**Maximum atomic spin moment and formation energy calculated for crystals that contain titanium**

The following table contains calculated values of maximum atomic spin moment and formation energy for 10 crystals that contain titanium. The calculations were carried out in CP2K 2026.2 with LDA. The column of mean atomic mass was not produced by the calculations. It is simply worked out from the formula.

```
crystal,structure,mean atomic mass (u),max. spin moment of an atom (μB),formation energy (eV/atom)
TiMnO3,R3c,30,4.57,-2.694
Ti2MnO4,F-43m,31,4.50,-2.815
TiFeO3,R3c,30,3.72,-2.524
TiVO3,R3c,29,1.30,-2.973
TiGaO3,R3c,33,0.98,-2.578
TiCo2Sn,Heusler,71,0.97,-0.343
YTiO3,R3c,37,0.83,-3.572
TiP,WC type,39,0.41,-1.097
Ti2Si3Sn2C3,R3m,45,0.00,0.456
TiAl2PbO6,P-3m1,41,0.00,-2.665
```

When the crystals are compared in pairs, the one with the larger maximum atomic spin moment usually has the lower mean atomic mass. An exception to this tendency is formed by Ti2MnO4 and TiVO3. The maximum atomic spin moment of Ti2MnO4 is larger (4.50 μB against 1.30 μB), yet its mean atomic mass (31 u) is higher than that of TiVO3 (29 u).